# Table of volume per atom and density for crystals that contain gold

We calculated the volume per atom and density of 16 crystals that contain gold with PET-OMat-S, using UPET, and collected the results in this table. Unlike the other columns, the mean atomic mass is simply worked out from each formula.

<table>
<tr><th>crystal</th><th>volume per atom (Å³)</th><th>density (g/cm³)</th><th>mean atomic mass (u)</th></tr>
<tr><td>CsAuBr3 (I4/mmm)</td><td>37.449</td><td>5.051</td><td>114</td></tr>
<tr><td>In3Au (Pm-3n)</td><td>24.570</td><td>9.148</td><td>135</td></tr>
<tr><td>GaAuS2 (I-42d)</td><td>21.812</td><td>6.296</td><td>83</td></tr>
<tr><td>CuAuSn2 (Pnnm)</td><td>21.760</td><td>9.499</td><td>124</td></tr>
<tr><td>MgAu (NiAs type)</td><td>21.381</td><td>8.592</td><td>111</td></tr>
<tr><td>In2NiAu (P2/m)</td><td>20.318</td><td>9.916</td><td>121</td></tr>
<tr><td>MgGaAu2 (P6_3/mmc)</td><td>18.657</td><td>10.857</td><td>122</td></tr>
<tr><td>Al3In3Co2Au2 (Pm)</td><td>18.067</td><td>8.614</td><td>94</td></tr>
<tr><td>Ag8Au (I4/mmm)</td><td>17.852</td><td>10.955</td><td>118</td></tr>
<tr><td>Au3Pd (I4/mmm)</td><td>17.201</td><td>16.829</td><td>174</td></tr>
<tr><td>CuAuPdSn (Pmm2)</td><td>16.792</td><td>12.006</td><td>121</td></tr>
<tr><td>AgAuPd2 (C2/m)</td><td>16.490</td><td>13.033</td><td>129</td></tr>
<tr><td>Al4CuAu (Cmme)</td><td>16.425</td><td>6.208</td><td>61</td></tr>
<tr><td>Cu2AuSn (Heusler)</td><td>16.242</td><td>11.316</td><td>111</td></tr>
<tr><td>Ni2AgAu (C2/m)</td><td>14.386</td><td>12.184</td><td>106</td></tr>
<tr><td>CoCu3Au2 (P2/m)</td><td>13.818</td><td>12.889</td><td>107</td></tr>
</table>

On the whole, a higher density goes along with a smaller volume per atom in this table. In2NiAu doesn't follow this tendency: its density is higher than that of Al4CuAu (9.916 g/cm³ against 6.208 g/cm³), yet its volume per atom is larger (20.318 Å³ against 16.425 Å³). The mean atomic mass explains why In2NiAu is denser than Al4CuAu despite its larger volume per atom: 121 u for In2NiAu against 61 u for Al4CuAu. With density equal to mean atomic mass over volume per atom, the higher mass wins out over the extra volume. At 37.449 Å³, the volume per atom of CsAuBr3 is the largest volume per atom here. The smallest volume per atom is that of CoCu3Au2, at 13.818 Å³.